Here we look at 15 crystals that contain selenium. Their minimum direct gaps, as listed below, are results of calculations with HSE06+D3(BJ), performed in VASP. All structures had been relaxed beforehand, using r2SCAN+D3(BJ). The column of mean atomic masses requires no calculation of this kind, since it is determined by the formula alone.

```
crystal   structure  minimum direct gap (eV)  mean atomic mass (u)
Sb4Te5Se       P2/m                    0.304                 120.4
As2Se3         Pnma                    1.364                  77.4
In2SeS          R3m                    1.425                  85.2
ZrSe2           R3m                    1.577                  83.1
GaSe            R3m                    1.855                  74.3
GaSe          P-6m2                    1.874                  74.3
InSe           C2/m                    1.956                  96.9
WSe2            R3m                    2.043                 113.9
Al2TeSe         R3m                    2.075                  65.1
Ga2SeS          R3m                    2.245                  62.6
P8Se11O          P1                    2.681                  56.6
Se2C           Pbcn                    2.936                  56.7
AlSe            R3m                    2.980                  53.0
Al2SeS          R3m                    3.267                  41.2
SeC2S2N2       Pnma                    3.510                  27.9
```

The table suggests an inverse connection between mean atomic mass and minimum direct gap. Crystals with a higher mean atomic mass usually show a smaller minimum direct gap. The trend does not hold for WSe2 and As2Se3. Although the mean atomic mass of WSe2 is higher (113.9 u compared with 77.4 u), its minimum direct gap of 2.043 eV is larger than the 1.364 eV of As2Se3.